In the table below are the band gaps of 14 crystals that contain oxygen. These values were not taken from elsewhere but calculated by us with r2SCAN in GPAW. The mean atomic mass in the table is not a result of the calculations but follows directly from the formula.

| crystal | structure | mean atomic mass (u) | band gap (eV) |
|---|---|---|---|
| CuO | rock salt | 39.8 | 0.00 |
| YScO3 | P2_1/m | 36.4 | 4.66 |
| WTeO6 | P4cc | 50.9 | 0.97 |
| SrCaNb2O6 | P4/mmm | 41.0 | 0.00 |
| Ag2PdO2 | Immm | 70.8 | 0.25 |
| W3MoO12 | I4mm | 52.5 | 0.68 |
| HfSi2GeO8 | C222 | 36.3 | 4.35 |
| CuAgO | P4_322 | 62.5 | 0.53 |
| Sr2SiO4 | I4/mmm | 38.2 | 4.73 |
| Mg2Cd3O5 | Imm2 | 46.6 | 1.08 |
| Cd2SiH2O5 | Imm2 | 33.5 | 2.73 |
| IrWO4 | I4_1md | 73.3 | 0.00 |
| TaAgO3 | R-3c | 67.4 | 2.25 |
| ZrHfSi2O8 | Pmmm | 37.8 | 2.52 |

Looking across the table, the mean atomic mass and the band gap mostly move in opposite directions, so that a higher mean atomic mass usually comes with a smaller band gap. This tendency does not hold everywhere. TaAgO3 has a higher mean atomic mass than CuO (67.4 u against 39.8 u), yet its band gap of 2.25 eV is larger than the 0.00 eV of CuO. The band gap of Sr2SiO4 and of ZrHfSi2O8 differs clearly (4.73 eV and 2.52 eV) even though their mean atomic mass is nearly identical (38.2 u and 37.8 u). The mean band gap of the 4 crystals that contain silicon is 3.58 eV. The crystals that remain have a mean band gap of 1.04 eV.